## Calculated maximum atomic spin moment and band gap across crystals of four elements

Listed below are 8 crystals of four elements, each with its maximum atomic spin moment and band gap as calculated with HISS in the unnamed plane-wave code. Structural relaxation preceded these calculations and was done with HSE06. It should be kept in mind that calculations like these say nothing about whether each crystal can be made, and some are known only on paper.

| crystal | structure | max. spin moment of an atom (μB) | band gap (eV) |
|---|---|---|---|
| La2MnCdO6 | R-3 | 2.8 | 4.0 |
| La2MgMnO6 | R-3 | 2.7 | 4.6 |
| Ba2Al3FeO8 | P3 | 4.0 | 5.8 |
| Ba2GaFe3O8 | P3 | 4.0 | 4.0 |
| MgMnW2O8 | P-1 | 4.4 | 4.1 |
| Ba2CuP2O8 | C2/m | 0.8 | 4.7 |
| MgMnW2O8 | P2 | 4.4 | 4.0 |
| BaY2NiO5 | Immm | 1.7 | 3.7 |

Averaged over the 3 crystals that contain magnesium, the maximum atomic spin moment comes to 3.8 μB, while the others average 2.7 μB. Here the band gap and the maximum atomic spin moment appear to vary independently of each other.